The table lists the lattice parameter a and formation energy of 9 crystals of space group Fd-3m that contain phosphorus, calculated with PBE in VASP. The mean atomic mass is not a calculated result but follows from the formula.

| crystal | a (Å) | mean atomic mass (u) | formation energy (eV/atom) |
|---|---|---|---|
| AgPO3 | 9.28 | 37.4 | -1.14 |
| Pb2P2O7 | 10.08 | 53.5 | -1.08 |
| Ni2Mo3P | 10.78 | 72.7 | -0.25 |
| NaSbP2 | 11.47 | 51.7 | 0.83 |
| KSbP2 | 11.50 | 55.7 | 0.57 |
| RbSbP2 | 11.51 | 67.3 | 0.51 |
| CsSbP2 | 11.52 | 79.2 | 0.42 |
| Na8MnP4 | 13.36 | 27.9 | -0.36 |
| Na8VP4 | 13.41 | 27.6 | -0.41 |

No clear link between the lattice parameter a and the formation energy appears in these data. The 3 crystals that contain sodium have a mean lattice parameter a of 12.75 Å, the others one of 10.78 Å. The lattice parameter a ranges from 9.28 Å for AgPO3 to 13.41 Å for Na8VP4. Down the group, the lattice parameter a rises without a break: NaSbP2 11.47 Å, KSbP2 11.50 Å, RbSbP2 11.51 Å, CsSbP2 11.52 Å.